### Crystals that contain oxygen and their volume per atom and density

For 7 crystals that contain oxygen, the table gives volume per atom and density. The values come from SCAN+rVV10 calculations run in VASP 6.6.1.

```
crystal           volume per atom (Å³)  density (g/cm³)
YAl3O6 (R3)                      9.501            4.646
CsNbO3 (P4mm)                   17.690            5.141
LuScB2O6 (R-3)                  10.514            5.331
Ba4CaO5 (I4/m)                  19.495            5.702
SrMnWO6 (P312)                  13.183            5.912
CdO (wurtzite)                  16.251            6.561
TaFePb2O6 (Pmm2)                12.996            9.547
```

The volume per atom and the density of these crystals vary independently, as far as the table shows. For any crystal, density in g/cm³ is 1.6605 times the mean atomic mass in u, divided by the volume per atom in Å³. Density ranges from 4.646 g/cm³ for YAl3O6 up to 9.547 g/cm³ for TaFePb2O6.